## Results for crystals that contain nitrogen: Fermi velocity and density of states near the Fermi level

For 8 crystals that contain nitrogen, the Fermi velocity and density of states near the Fermi level were calculated with rVV10, using VASP, and the results are collected in the table. Structural relaxation was not part of these runs. It had been done before, with PBEsol. The column of mean atomic mass comes from the formula, not from the calculations.

```
crystal          mean atomic mass (u)  mean Fermi velocity (×10⁵ m/s)  DOS within 0.2 eV of the Fermi level (states/eV per atom)
Ba2N (R-3m)                        96                            2.77                                                        0.7
TaVCN (R3m)                        64                            4.61                                                        0.4
TaMoCN (R3m)                       76                            5.74                                                        0.4
ZnPbPN (P3m1)                      79                            3.54                                                        0.4
TaWCN (R3m)                        98                            6.78                                                        0.3
ZrTaCN (R3m)                       75                            7.65                                                        0.3
TaNbCN (R3m)                       75                            7.86                                                        0.3
ZrN (NiAs type)                    53                            4.65                                                        0.3
```

In the Fermi velocity column, the top value is found for TaNbCN and the bottom value for Ba2N, 7.86 ×10⁵ m/s and 2.77 ×10⁵ m/s respectively. Crystals with a higher density of states near the Fermi level tend to have a lower Fermi velocity. Compare TaMoCN with ZrN: although TaMoCN has the higher density of states near the Fermi level, 0.4 states/eV per atom as opposed to 0.3 states/eV per atom, its Fermi velocity (5.74 ×10⁵ m/s) is higher than that of ZrN (4.65 ×10⁵ m/s). The 5 crystals that contain tantalum have a mean Fermi velocity of 6.53 ×10⁵ m/s, the others one of 3.65 ×10⁵ m/s.